Crystals of three elements compared by Young's modulus and transverse speed of sound

Below are Young's modulus and transverse speed of sound of 11 crystals of three elements. None of the values is measured. They were computed in SevenNet 0.13.0 with SevenNet-l3i5.

| crystal | structure | Young's modulus (GPa) | transverse speed of sound (km/s) |
|---|---|---|---|
| Mg3Al2S6 | R3 | 47.8 | 3.015 |
| VWGe | I4mm | 119.5 | 1.927 |
| NiBiO3 | cubic perovskite | 187.9 | 2.732 |
| B3AsP2 | Cmc2_1 | 210.8 | 4.702 |
| Ga2In3Sb5 | C2 | 38.0 | 1.638 |
| Ag4Au4Sn | Imm2 | 31.0 | 0.901 |
| ZnSiO3 | C2/m | 162.7 | 3.562 |
| Co2NiPt | P4/mmm | 252.1 | 2.753 |
| NbSi7C8 | R3m | 262.2 | 5.297 |
| InAgS2 | R-3m | 33.2 | 1.582 |
| Fe2SnPb3 | Fmm2 | 44.1 | 1.197 |

At the top of the transverse speed of sound range is NbSi7C8, with 5.297 km/s. At the bottom is Ag4Au4Sn, with 0.901 km/s. The transverse speed of sound and the Young's modulus tend to rise together. Crystals with a higher transverse speed of sound mostly have a higher Young's modulus. Mg3Al2S6 and NiBiO3 form an exception. Mg3Al2S6 has a higher transverse speed of sound (3.015 km/s against 2.732 km/s). Its Young's modulus is lower all the same (47.8 GPa against 187.9 GPa).